**Single layers: work function, mean nearest-neighbour distance, net spin moment per atom and energy above the bulk**

The table below lists work function, mean nearest-neighbour distance, net spin moment per atom and energy above the bulk for 9 single layers, all calculated with rVV10 in the unnamed code.

```
crystal	work function (eV)	mean nearest-neighbour distance (Å)	net moment per atom (μB)	energy above the bulk (J/m²)
FeI2	5.17	2.8465	1.33	0.3
FeNiI4	5.29	2.7883	1.00	0.3
CdFeBr4	5.59	2.6922	0.67	0.3
VCr2Te4Se2	5.12	2.5954	0.61	0.5
CrCuBr4	5.17	2.5637	0.50	0.3
TiFeI6	5.31	2.7917	0.50	0.3
TiVP2Te6	4.55	2.5647	0.31	0.4
CrGa2S4	3.88	2.3289	0.30	0.4
ZrHfV2Se8	5.58	2.5937	0.19	0.4
```

In this set the mean nearest-neighbour distance is largest for FeI2 (2.8465 Å) and smallest for CrGa2S4 (2.3289 Å). A larger mean nearest-neighbour distance goes, on the whole, with a larger net spin moment per atom. Against the trend, TiFeI6 combines a larger mean nearest-neighbour distance than CdFeBr4 (2.7917 Å versus 2.6922 Å) with a smaller net spin moment per atom (0.50 μB versus 0.67 μB). Also at odds with the tendency is ZrHfV2Se8 relative to CrCuBr4. Its mean nearest-neighbour distance (2.5937 Å) is larger than that of CrCuBr4 (2.5637 Å), and still its net spin moment per atom (0.19 μB) is smaller than the value for CrCuBr4 (0.50 μB). FeNiI4 and TiFeI6 have nearly the same mean nearest-neighbour distance, 2.7883 Å and 2.7917 Å, but clearly different net spin moments per atom, 1.00 μB and 0.50 μB.